### Calculated mean nearest-neighbour distance and band gap across crystals that contain calcium

The table below collects the calculated mean nearest-neighbour distance and band gap of 11 crystals that contain calcium, obtained with r2SCAN+D3(BJ) in the unnamed code.

| crystal | structure | mean nearest-neighbour distance (Å) | band gap (eV) |
|---|---|---|---|
| CaRu2O6 | P-31m | 1.9761 | 0.0 |
| CaGaN | P4/nmm | 2.0263 | 0.0 |
| Ca2AlRuO6 | Fm-3m | 2.0269 | 0.5 |
| SrCaTi2O6 | I-42m | 2.0587 | 2.6 |
| CaMgSn2O6 | R3 | 2.0666 | 3.5 |
| Sr2CaMoO6 | I4/m | 2.0790 | 2.7 |
| Ca2TaInO6 | P4/mmm | 2.1146 | 1.4 |
| Ca2CuBr2O2 | I4/mmm | 2.3715 | 0.0 |
| Sr4CaO5 | I4/m | 2.4811 | 3.9 |
| CaOs4Sb12 | Im-3 | 2.6798 | 0.0 |
| CaAu2Sn2 | C2/m | 2.8239 | 0.0 |

At the top of the range in mean nearest-neighbour distance stands CaAu2Sn2 with 2.8239 Å, while CaRu2O6, with 1.9761 Å, sits at the bottom. Across these crystals, the mean nearest-neighbour distance does not follow the band gap in any evident way.